Selected crystals that contain selenium and their calculated elastic constant C12, Poisson's ratio, elastic constant C44 and elastic constant C33

The table below lists the elastic constant C12, Poisson's ratio, elastic constant C44 and elastic constant C33 of 7 crystals that contain selenium. All values were calculated with rev-vdW-DF2 in Quantum ESPRESSO.

<table>
<tr><th>crystal</th><th>structure</th><th>C12 (GPa)</th><th>Poisson's ratio</th><th>C44 (GPa)</th><th>C33 (GPa)</th></tr>
<tr><td>MoTeSe</td><td>P6_3mc</td><td>36.39</td><td>0.2096</td><td>19</td><td>52.20</td></tr>
<tr><td>ZrSe2</td><td>CdI2 type</td><td>22.47</td><td>0.2099</td><td>12</td><td>38.54</td></tr>
<tr><td>As2Te2Se</td><td>R-3m</td><td>21.90</td><td>0.2291</td><td>23</td><td>38.42</td></tr>
<tr><td>Ga2TeSe</td><td>R3m</td><td>18.98</td><td>0.2543</td><td>9</td><td>31.05</td></tr>
<tr><td>Al2TeSe</td><td>R3m</td><td>20.33</td><td>0.2498</td><td>8</td><td>29.43</td></tr>
<tr><td>In2TeSe</td><td>R3m</td><td>17.24</td><td>0.2710</td><td>9</td><td>29.08</td></tr>
<tr><td>PbSe</td><td>P6_3mc</td><td>22.32</td><td>0.2804</td><td>11</td><td>22.02</td></tr>
</table>

The Poisson's ratio and the elastic constant C33 vary largely in opposite directions: a higher Poisson's ratio usually coincides with a lower elastic constant C33. One deviation concerns Ga2TeSe and Al2TeSe. The Poisson's ratio is higher for Ga2TeSe, at 0.2543 against 0.2498, but the elastic constant C33 of Ga2TeSe, 31.05 GPa, is higher than that of Al2TeSe, 29.43 GPa. The crystals MoTeSe and ZrSe2 are almost equal in Poisson's ratio (0.2096 and 0.2099) but distinctly different in elastic constant C33 (52.20 GPa and 38.54 GPa).